**Bulk modulus, Young's modulus and maximum zone-centre phonon frequency without LO shift across crystals that contain gold**

The table lists the bulk modulus, Young's modulus and maximum zone-centre phonon frequency without LO shift of 10 crystals that contain gold, all calculated with PET-OMat-S in UPET 0.3.1.

| crystal | structure | bulk modulus (GPa) | Young's modulus (GPa) | max. phonon at Γ, no LO shift (cm⁻¹) |
|---|---|---|---|---|
| Al5Cu4Au | C2/m | 109.73 | 141.06 | 377 |
| MnAlNiAu | Pmmm | 114.52 | 129.07 | 308 |
| LiTlCuAu | F-43m | 65.03 | 47.39 | 302 |
| Mn2AlAu | Pmmm | 99.61 | 140.18 | 285 |
| NiAgAu4Sn6 | P3m1 | 70.05 | 54.94 | 226 |
| In2CoAu | Cmmm | 86.33 | 82.59 | 212 |
| Zn2AuIrGe2 | R3m | 95.46 | 47.75 | 184 |
| AuPd5Sn2 | Amm2 | 138.14 | 86.90 | 182 |
| Na2Au2GePb | Cm | 40.08 | 39.70 | 180 |
| ErScGaAu | F-43m | 81.59 | 58.01 | 162 |

A higher bulk modulus usually goes with a higher Young's modulus, although the trend is not strict. Zn2AuIrGe2 and ErScGaAu run against this trend: Zn2AuIrGe2 has the higher bulk modulus (95.46 GPa against 81.59 GPa), yet its Young's modulus is lower, 47.75 GPa against 58.01 GPa. At the top of the range in Young's modulus stands Al5Cu4Au with 141.06 GPa. At the bottom stands Na2Au2GePb with 39.70 GPa. Averaged over the 3 crystals that contain aluminium, the Young's modulus comes to 136.77 GPa, compared with 59.61 GPa for the rest.